**Gap between filled and empty levels, distance to the site's neighbours, maximum atomic spin moment and change in volume per atom for a set of gallium-doped crystals**

We start with a table of 9 gallium-doped crystals. Its columns show the gap between filled and empty levels, distance to the site's neighbours, maximum atomic spin moment and change in volume per atom, each calculated with the unnamed code at the r2SCAN level.

```
crystal      crystal structure                      defect  gap between filled and empty levels (eV)  mean distance to neighbours (Å)  max. spin moment of an atom (μB)  change in volume (%)
CN                        Pnnm  Ga-doped, cell of 64 atoms                                      0.13                           1.7775                               0.2                 3.444
SiO2                        C2  Ga-doped, cell of 24 atoms                                      0.00                           1.8208                               0.2                 2.244
CaZnC2O6                   R-3  Ga-doped, cell of 40 atoms                                      0.00                           1.8092                               0.2                 1.938
Rb4Ni3Pd3S8                 C2  Ga-doped, cell of 36 atoms                                      0.39                           2.3393                               0.8                 1.623
Y2Si2O7                 P2_1/m  Ga-doped, cell of 44 atoms                                      0.00                           1.8239                               0.1                 1.029
CaGe2O5                   Pbam  Ga-doped, cell of 32 atoms                                      0.14                           1.9164                               0.2                 0.973
MgGeN2                  Pna2_1  Ga-doped, cell of 32 atoms                                      0.00                           1.9333                               0.2                 0.639
Ti3Pb2O8                  C2/m  Ga-doped, cell of 26 atoms                                      0.23                           1.8473                               0.4                −0.733
SnO2                      Pbcn  Ga-doped, cell of 24 atoms                                      0.50                           2.0029                               0.4                −1.422
```

In most cases, a crystal whose gap between filled and empty levels is larger also has a larger maximum atomic spin moment. Not every pair follows this. The maximum atomic spin moment of Ga-doped SnO2 (0.4 μB) is smaller than that of Ga-doped Rb4Ni3Pd3S8 (0.8 μB), even though Ga-doped SnO2 has a larger gap between filled and empty levels, 0.50 eV against 0.39 eV.